## Worked example: surface energy and mean nearest-neighbour distance of films with (110) faces

Here we look at 15 films with (110) faces. Their surface energy and mean nearest-neighbour distance were calculated with MACE-MPA-0, using MACE, and are collected in the table.

\begin{tabular}{lrrrr}
\hline
crystal & crystal structure & film & surface energy (J/m²) & mean nearest-neighbour distance (Å) \\
\hline
In(110) & bcc & 8.1 Å & 0.3 & 3.261 \\
HfCu2Se3(110) & C2/m & 11.2 Å & 0.4 & 2.434 \\
SrTe(110) & rock salt & 4.8 Å & 0.5 & 3.165 \\
In4Au(110) & Ccce & 8.6 Å & 0.5 & 2.817 \\
AlCuS2(110) & I-42d & 7.6 Å & 0.5 & 2.236 \\
TiO2(110) & rutile & 9.8 Å & 0.6 & 1.903 \\
BaSe(110) & rock salt & 6.9 Å & 0.6 & 3.277 \\
AlP(110) & zinc blende & 9.6 Å & 0.9 & 2.338 \\
ScTaO4(110) & I4\_1md & 9.5 Å & 1.0 & 1.946 \\
NiPtSi(110) & half-Heusler & 5.8 Å & 1.5 & 2.364 \\
Sc3AuRu2(110) & P4/mmm & 9.2 Å & 1.5 & 2.715 \\
TiTa(110) & CsCl type & 6.9 Å & 1.8 & 2.770 \\
Ta(110) & bcc & 18.5 Å & 2.2 & 2.844 \\
Fe4Ni3(110) & C2/m & 11.8 Å & 2.3 & 2.418 \\
Ni(110) & fcc & 11.0 Å & 3.3 & 2.426 \\
\hline
\end{tabular}

Of the crystals in the table, BaSe(110) has the largest mean nearest-neighbour distance, 3.277 Å, and TiO2(110) the smallest, 1.903 Å. Comparing the surface energy and the mean nearest-neighbour distance column, we find no clear trend between them.